The table lists the maximum atomic spin moment and density of states near the Fermi level of 13 crystals that contain cobalt, as calculated at the PBE level with SIESTA. The column for the mean atomic mass is given by the formula and does not depend on the calculations.

```
crystal,structure,max. spin moment of an atom (μB),mean atomic mass (u),DOS within 0.2 eV of the Fermi level (states/eV per atom)
CoRh,P3m1,1.842,80.9,1.3
Co2Pd4SiGe2,Pm,1.230,79.7,0.6
Fe4Co3Pt,Cmmm,2.905,74.4,0.9
CoNi2Ru,C2/m,1.493,69.3,1.5
TiNbCo4,F-43m,0.432,62.8,1.4
CoCu2,I4/mmm,1.681,62.0,0.8
Co3Ni4Cu3,P4mm,1.685,60.2,1.0
Fe3Co2,P4/mmm,2.836,57.1,0.5
Fe3Co,Cu3Au type,2.631,56.6,1.2
MnFe2Co,P2/m,2.372,56.4,1.1
AlCo,Pmm2,1.273,43.0,0.8
Co2B,I4/mcm,1.082,42.9,1.0
CoNiB,Fmmm,0.751,42.8,0.9
```

No systematic dependence of the mean atomic mass on the density of states near the Fermi level can be discerned from these data. The extremes of the density of states near the Fermi level are given by CoNi2Ru with 1.5 states/eV per atom at the upper end and by Fe3Co2 with 0.5 states/eV per atom at the lower end.